Table of change in volume per atom and substitution energy for aluminium-doped crystals

The table lists the change in volume per atom and substitution energy of 10 aluminium-doped crystals, calculated with PET-OMat-S in UPET 0.3.1.

| crystal | crystal structure | defect | change in volume (%) | substitution energy (eV) |
|---|---|---|---|---|
| Si2GeSn | Pmm2 | Al-doped, cell of 24 atoms | 0.723 | 0.299 |
| Si6GeC5 | Pmm2 | Al-doped, cell of 48 atoms | 0.651 | -0.052 |
| ZnSe | P6_3mc | Al-doped, cell of 36 atoms | 0.626 | 0.422 |
| Mo3Si | Pm-3n | Al-doped, cell of 32 atoms | 0.406 | 0.345 |
| Fe2Ni | Immm | Al-doped, cell of 27 atoms | 0.101 | -0.725 |
| Ga2S3 | Cc | Al-doped, cell of 40 atoms | -0.080 | -0.976 |
| Ga2Pt | antifluorite | Al-doped, cell of 24 atoms | -0.393 | -0.514 |
| Ge2Sn | P-3m1 | Al-doped, cell of 24 atoms | -2.333 | -0.117 |
| SnC7 | P-43m | Al-doped, cell of 32 atoms | -2.899 | -3.980 |
| MgZnSnO4 | Imma | Al-doped, cell of 28 atoms | -3.267 | -1.878 |

Looking at the change in volume per atom column, the largest value belongs to Al-doped Si2GeSn (0.723 %) and the smallest to Al-doped MgZnSnO4 (-3.267 %). On the whole, the substitution energy is higher where the change in volume per atom is larger. Against this tendency, Al-doped Si2GeSn has a larger change in volume per atom than Al-doped ZnSe (0.723 % against 0.626 %) and still a lower substitution energy (0.299 eV against 0.422 eV). The 4 crystals that contain tin have a mean change in volume per atom of -1.944 %. For the others, the mean is 0.218 %. Here the defects are treated as neutral, with their energies given for exchange of atoms with the pure elements.